## Crystals with the diamond structure and their density and volume per atom

Below, the table shows the density and volume per atom of 16 crystals with the diamond structure, as we calculate them with LDA in the unnamed plane-wave code.

| crystal | density (g/cm³) | volume per atom (Å³) |
|---|---|---|
| Te | 4.94 | 42.88 |
| Si | 2.37 | 19.71 |
| Sb | 5.12 | 39.53 |
| Nb | 6.47 | 23.85 |
| Mo | 7.38 | 21.60 |
| In | 5.65 | 33.76 |
| Os | 15.42 | 20.49 |
| Na | 0.79 | 48.19 |
| W | 13.10 | 23.30 |
| Be | 1.06 | 14.05 |
| P | 2.69 | 19.15 |
| K | 0.70 | 92.79 |
| S | 2.38 | 22.36 |
| La | 6.67 | 34.60 |
| Ge | 5.43 | 22.21 |
| C | 3.62 | 5.51 |

We find no clear connection between the volume per atom and the density of these crystals. The relation I use is simple. Density equals mean atomic mass divided by volume per atom, and with u and Å³ as units the factor 1.6605 turns this into g/cm³. Of all the crystals here, Os shows the highest density, at 15.42 g/cm³, while K shows the lowest density, at 0.70 g/cm³.